### Calculated ionisation energy, electron affinity and minimum direct gap of films with (010) faces

For 11 films with (010) faces, I calculated the ionisation energy, electron affinity and minimum direct gap with vdW-DF-C09 in SIESTA. The results are in the table below. Before these calculations, the structures were relaxed with PBEsol.

| crystal | crystal structure | film | ionisation energy (eV) | electron affinity (eV) | minimum direct gap (eV) |
|---|---|---|---|---|---|
| Bi4PClO4(010) | C2/m | 3.8 Å | 4.2 | 3.35 | 1.0 |
| GaIn2AsP2(010) | Imm2 | 18.4 Å | 4.9 | 3.99 | 0.9 |
| GaIn2As3(010) | Cc | 19.0 Å | 4.9 | 4.36 | 0.5 |
| AlInCu2O4(010) | C2/m | 6.1 Å | 5.0 | 4.42 | 0.5 |
| AlB3PN3(010) | Cm | 7.0 Å | 5.1 | 4.26 | 0.9 |
| Li4TaAlO6(010) | Amm2 | 15.5 Å | 5.2 | 2.03 | 3.4 |
| KCSN(010) | Pbcm | 16.4 Å | 5.8 | 1.67 | 4.2 |
| Li3Al2GaO6(010) | C2/m | 12.8 Å | 6.1 | 2.59 | 3.5 |
| LiHC2O2(010) | P-1 | 9.4 Å | 6.2 | 3.27 | 3.0 |
| TaNbO5(010) | Cm | 3.8 Å | 6.6 | 3.91 | 2.7 |
| V2CdO6(010) | C2/m | 7.1 Å | 7.0 | 4.73 | 2.4 |

The electron affinity and the minimum direct gap tend to move in opposite directions: crystals with a larger electron affinity mostly show a smaller minimum direct gap. An exception can be seen in V2CdO6(010), whose electron affinity (4.73 eV) is larger than that of GaIn2AsP2(010) (3.99 eV), while its minimum direct gap (2.4 eV) is larger than that of GaIn2AsP2(010) (0.9 eV). Of the crystals in the table, 3 contain indium. Their mean minimum direct gap is 0.6 eV, while that of the others is 2.6 eV.